The following table lists 9 films that contain titanium together with their mean nearest-neighbour distance, density of states near the Fermi level and work function, values that were obtained from r2SCAN+rVV10 calculations carried out in the unnamed plane-wave code.

```
crystal             crystal structure    film  mean nearest-neighbour distance (Å)  DOS within 0.2 eV of the Fermi level (states/eV per atom)  work function (eV)
Ti2BC(100)                     P2_1/m   8.7 Å                                2.010                                                       0.33                3.22
HfTiSi2Ge2(110)                  F222   4.3 Å                                2.566                                                       0.46                4.16
ZrHfTiN3(010)                    Imm2   6.7 Å                                2.152                                                       0.32                2.40
Ti2In5(100)                    P4/mbm   5.0 Å                                2.858                                                       1.31                3.98
Hf2TiC3(110)                   I4/mmm   9.1 Å                                2.197                                                       0.14                4.16
Ti3Al2Mo(10-10)                 P-3m1  11.6 Å                                2.668                                                       0.65                4.05
TiSi(010)                        Cmmm  16.8 Å                                2.634                                                       0.59                3.63
Ti2CoNi2Si4(11-20)               P3m1   5.8 Å                                2.288                                                       0.55                4.48
ZrTi5N6(100)                     C2/m   6.4 Å                                2.091                                                       0.36                2.95
```

Within this set, Ti2In5(100) has the highest density of states near the Fermi level, at 1.31 states/eV per atom, whereas Hf2TiC3(110) has the lowest density of states near the Fermi level, at 0.14 states/eV per atom. There is a general tendency for the mean nearest-neighbour distance to increase along with the density of states near the Fermi level: a higher density of states near the Fermi level usually goes together with a larger mean nearest-neighbour distance. Ti2BC(100) runs against this tendency: its density of states near the Fermi level of 0.33 states/eV per atom is higher than that of Hf2TiC3(110) (0.14 states/eV per atom), yet its mean nearest-neighbour distance, 2.010 Å, is smaller than the 2.197 Å found for Hf2TiC3(110). Taken as a group, the 3 crystals that contain hafnium show a mean density of states near the Fermi level of 0.31 states/eV per atom, compared with 0.63 states/eV per atom for the others.